Calculated density and Grüneisen parameter of crystals that contain niobium

We report the density and Grüneisen parameter of 16 crystals that contain niobium. Every value results from a calculation with PET-OMAD-S in UPET.

\begin{tabular}{lrr}
\hline
crystal & density (g/cm³) & Grüneisen parameter at 300 K \\
\hline
NbSiC2 (P-4m2) & 4.947 & 0.61 \\
NbAs (I4\_1md) & 8.097 & 1.57 \\
NbAlO4 (P2/c) & 5.072 & 1.09 \\
TiNb2B6 (R-3m) & 6.214 & 1.64 \\
Nb6IrSn (Pm-3) & 10.354 & 1.83 \\
NbFeSb (half-Heusler) & 8.783 & 1.89 \\
TaNbC2 (P-3m1) & 10.855 & 1.85 \\
NbV (CsCl type) & 7.817 & 1.69 \\
Hf3NbB8 (P6/mmm) & 10.355 & 1.61 \\
LaNbO4 (C2/c) & 5.864 & 1.02 \\
NbO (Pm-3m) & 7.358 & 1.44 \\
TaNbW2 (P4/mmm) & 16.112 & 1.84 \\
Ta3NbRu4Sb4 (P-43m) & 11.043 & 1.34 \\
NaNbSe2 (P6\_3/mmc) & 5.687 & 1.29 \\
NbFeAs (half-Heusler) & 8.245 & 1.45 \\
NbIr (P4/mmm) & 15.210 & 2.51 \\
\hline
\end{tabular}

A larger Grüneisen parameter mostly goes with a higher density in this set. NbV and Ta3NbRu4Sb4 illustrate a departure: the Grüneisen parameter is 1.69 for NbV and 1.34 for Ta3NbRu4Sb4, but the density of NbV (7.817 g/cm³) is lower than that of Ta3NbRu4Sb4 (11.043 g/cm³).